**Ionisation energy, mean nearest-neighbour distance and electron affinity of films that contain arsenic**

This page collects ionisation energy, mean nearest-neighbour distance and electron affinity for 11 films that contain arsenic. All values come from PBE calculations in SIESTA 5.4.2.

| crystal | crystal structure | film | ionisation energy (eV) | mean nearest-neighbour distance (Å) | electron affinity (eV) |
|---|---|---|---|---|---|
| MgSnAs2(11-20) | R3m | 6.5 Å | 4.93 | 2.6052 | 4.8 |
| RuAs4(010) | P2_1/c | 10.2 Å | 4.63 | 2.4653 | 4.6 |
| ZnSnSbAs(110) | – | 9 Å, As at the surface | 4.59 | 2.6179 | 4.4 |
| Ga2AsN(11-20) | P3m1 | 7.3 Å | 4.91 | 2.0719 | 4.3 |
| AlGa2Sb2As(100) | Imm2 | 8.6 Å | 4.57 | 2.5966 | 4.0 |
| Ga3Sb2As(110) | – | 13 Å, As at the surface | 4.45 | 2.6189 | 4.0 |
| Ga4SbAsP2(11-20) | – | 8 Å, As at the surface | 4.79 | 2.4386 | 3.9 |
| AlGaSbAs(11-20) | P3m1 | 4.2 Å | 5.24 | 2.5073 | 3.6 |
| Al2GaAs3(100) | I-4m2 | 4.0 Å | 5.36 | 2.4369 | 3.5 |
| BaZn2As2(101) | I4/mmm | 3.9 Å | 3.76 | 2.6520 | 2.9 |
| BaCd2As2(10-11) | P-3m1 | 3.5 Å | 3.55 | 2.8334 | 2.5 |

At the top of the range for mean nearest-neighbour distance stands BaCd2As2(10-11) with 2.8334 Å. At the bottom stands Ga2AsN(11-20) with 2.0719 Å. In most cases, a higher ionisation energy goes together with a smaller mean nearest-neighbour distance. Compare MgSnAs2(11-20) with RuAs4(010): MgSnAs2(11-20) has the higher ionisation energy, 4.93 eV against 4.63 eV, while its mean nearest-neighbour distance of 2.6052 Å is larger than the 2.4653 Å of RuAs4(010). A further case is AlGaSbAs(11-20), which has a higher ionisation energy than Ga2AsN(11-20) (5.24 eV and 4.91 eV) but a mean nearest-neighbour distance that is larger than the one for Ga2AsN(11-20) (2.5073 Å versus 2.0719 Å). MgSnAs2(11-20) and Ga2AsN(11-20) show that a similar ionisation energy (4.93 eV and 4.91 eV) can go with clearly different mean nearest-neighbour distances (2.6052 Å and 2.0719 Å).